Crystals of two elements compared by elastic constant C33, Poisson's ratio, elastic constant C12 and density

The table below lists 14 crystals of two elements with their elastic constant C33, Poisson's ratio, elastic constant C12 and density, all of them calculated with PBE in SIESTA 5.4.2.

| crystal | C33 (GPa) | Poisson's ratio | C12 (GPa) | density (g/cm³) |
|---|---|---|---|---|
| ZrO2 (P4_2/nmc) | 262.84 | 0.3726 | 211.4 | 5.9 |
| NiRu (P4/mmm) | 325.00 | 0.3006 | 183.7 | 10.7 |
| Si3N4 (P6_3/m) | 508.19 | 0.2778 | 171.9 | 3.1 |
| HfN (NiAs type) | 531.53 | 0.2524 | 144.0 | 13.5 |
| ZrN (NiAs type) | 512.12 | 0.2518 | 135.8 | 7.2 |
| TiH2 (I4/mmm) | 153.95 | 0.4343 | 110.9 | 3.8 |
| PdO (P4_2/mmc) | 316.68 | 0.3964 | 91.5 | 7.8 |
| CaPd5 (P6/mmm) | 222.14 | 0.3110 | 80.5 | 8.6 |
| Ti2Al3 (R-3m) | 224.22 | 0.2609 | 59.8 | 3.5 |
| BP (wurtzite) | 437.67 | 0.1286 | 58.0 | 2.9 |
| HgSe (wurtzite) | 84.07 | 0.3893 | 54.3 | 7.8 |
| MnSe (wurtzite) | 81.59 | 0.4058 | 52.0 | 4.3 |
| Li2Ag (R3m) | 56.44 | 0.3490 | 36.3 | 3.8 |
| MgAl (R-3m) | 104.92 | 0.2702 | 30.6 | 2.2 |

The elastic constant C33 and the elastic constant C12 go the same way on the whole, in that the higher the one, the higher the other, as a rule rather than without fail. An exception is ZrN: its elastic constant C33 is higher than that of ZrO2 (512.12 GPa against 262.84 GPa), yet its elastic constant C12 is lower (135.8 GPa against 211.4 GPa).